PBE+SOC calculations with Elk were performed for 7 crystals of two elements, and the resulting Fermi velocity and density of states near the Fermi level are given in the table. The geometries used here were obtained from an earlier relaxation with PBEsol.

| crystal | structure | mean Fermi velocity (×10⁵ m/s) | DOS within 0.2 eV of the Fermi level (states/eV per atom) |
|---|---|---|---|
| In2Au | CdI2 type | 11.03 | 0.35 |
| MgIn3 | Cu3Au type | 12.84 | 0.39 |
| Li3Cd | Fm-3m | 7.66 | 0.46 |
| AlIn | Cmmm | 14.50 | 0.46 |
| SrHg | CsCl type | 5.69 | 0.60 |
| PtRu3 | Pmm2 | 3.73 | 1.08 |
| TiSi2 | fluorite | 3.45 | 1.12 |

Among the crystals listed, TiSi2 exhibits the highest density of states near the Fermi level, at 1.12 states/eV per atom, while In2Au exhibits the lowest, at 0.35 states/eV per atom. A broad inverse correlation between density of states near the Fermi level and Fermi velocity is observed, with a higher density of states near the Fermi level mostly going together with a lower Fermi velocity. An exception is provided by AlIn and In2Au: AlIn has the higher density of states near the Fermi level (0.46 states/eV per atom against 0.35 states/eV per atom), yet its Fermi velocity is higher (14.50 ×10⁵ m/s against 11.03 ×10⁵ m/s). For the 3 crystals that contain indium, the density of states near the Fermi level averages 0.40 states/eV per atom, against 0.82 states/eV per atom for all other entries.